# Calculated electron affinity, minimum direct gap and ionisation energy of films that contain phosphorus

The table lists the electron affinity, minimum direct gap and ionisation energy of 10 films that contain phosphorus, calculated with HSE06@PBE in GPAW. The calculations were performed on structures relaxed beforehand with PBE.

| crystal | crystal structure | film | electron affinity (eV) | minimum direct gap (eV) | ionisation energy (eV) |
|---|---|---|---|---|---|
| LiMgP(10-10) | P-62m | 5.7 Å | 3.334 | 1.065 | 4.372 |
| Al2SbP(010) | Cm | 8.3 Å | 3.945 | 1.870 | 5.585 |
| GaIn5P6(10-10) | P31m | 12.5 Å | 3.800 | 1.800 | 5.600 |
| Al5GaAs4P2(010) | Cm | 18.0 Å | 4.050 | 2.183 | 5.701 |
| Ga5AsP4(100) | Imm2 | 5.9 Å | 4.677 | 1.318 | 5.749 |
| Ga3AsP2(11-20) | P3m1 | 3.9 Å | 3.384 | 2.660 | 5.902 |
| Al2GaInP4(010) | Cm | 9.9 Å | 4.144 | 2.082 | 5.945 |
| GaAlP2(11-20) | R3m | 9.7 Å | 4.253 | 2.237 | 5.981 |
| Al3B2P5(100) | Imm2 | 3.6 Å | 3.917 | 2.612 | 6.100 |
| ZnP2O6(001) | C2/c | 9.5 Å | 4.338 | 4.345 | 8.680 |

Minimum direct gap and ionisation energy are positively correlated in this set: crystals whose minimum direct gap is larger mostly have a higher ionisation energy. This does not apply to every pair. Al2SbP(010) has a larger minimum direct gap than Ga5AsP4(100) (1.870 eV and 1.318 eV) and nevertheless a lower ionisation energy (5.585 eV and 5.749 eV). The comparison of Ga3AsP2(11-20) with GaAlP2(11-20) also departs from the trend. Although the minimum direct gap of Ga3AsP2(11-20) is larger (2.660 eV compared with 2.237 eV), its ionisation energy of 5.902 eV is lower than the 5.981 eV found for GaAlP2(11-20). The largest minimum direct gap in the table belongs to ZnP2O6(001) (4.345 eV), the smallest minimum direct gap to LiMgP(10-10) (1.065 eV).